Here we collect the minimum direct gaps of 7 crystals that contain aluminium. The values come from calculations with PBEsol, run in ABINIT. All structures were first relaxed with LDA. The calculations here used those structures. The mean atomic mass is not a calculated result. It follows from the formula.

```
crystal      structure  mean atomic mass (u)  minimum direct gap (eV)
AlGaIn2O6        P-6m2                 42.23                     2.37
Al2CS              R3m                 24.51                     1.63
GaAlP2            P3m1                 39.66                     1.63
TaAlPb2O6       P4/mmm                 71.83                     1.40
AlGa2InS6           R3                 47.36                     1.30
Al2Ga3As2P3        R3m                 50.59                     1.28
AlAs              Pa-3                 50.95                     0.39
```

The minimum direct gap ranges from 0.39 eV for AlAs to 2.37 eV for AlGaIn2O6. There is an inverse trend between the mean atomic mass and the minimum direct gap. Crystals with a higher mean atomic mass mostly show a smaller minimum direct gap. An exception is TaAlPb2O6. Its mean atomic mass of 71.83 u is higher than the 50.59 u of Al2Ga3As2P3. Its minimum direct gap of 1.40 eV is larger than the 1.28 eV of Al2Ga3As2P3. Al2Ga3As2P3 and AlAs match closely in mean atomic mass (50.59 u, 50.95 u). Yet the minimum direct gap of Al2Ga3As2P3 is 1.28 eV, while that of AlAs is 0.39 eV. A mean minimum direct gap of 1.65 eV holds for the 4 crystals that contain gallium. The other crystals have a mean minimum direct gap of 1.14 eV.